Calculated Poisson's ratio and lattice parameter b of 8 crystals of space group Imma are collected in the table. All values were obtained with rigid-ion Morse in LAMMPS 22 Jul 2025.

| crystal | Poisson's ratio | b (Å) |
|---|---|---|
| CaZrO3 | 0.28 | 8.0225 |
| BaZrTi2O7 | 0.27 | 7.5466 |
| ScAlO3 | 0.31 | 7.5390 |
| Mg2ZrO4 | 0.32 | 6.3546 |
| Mg2SnO4 | 0.31 | 6.2354 |
| TiMnNiO4 | 0.29 | 6.0777 |
| LiTiCrO4 | 0.27 | 5.9617 |
| MgZnGeO4 | 0.29 | 5.8620 |

In this table, the lattice parameter b and the Poisson's ratio vary largely independently of each other. Separating the 3 crystals that contain titanium from the rest gives a mean Poisson's ratio of 0.28 for this group and 0.30 for the remainder.

Such calculations leave open whether each crystal can be prepared. Some of them exist only on paper.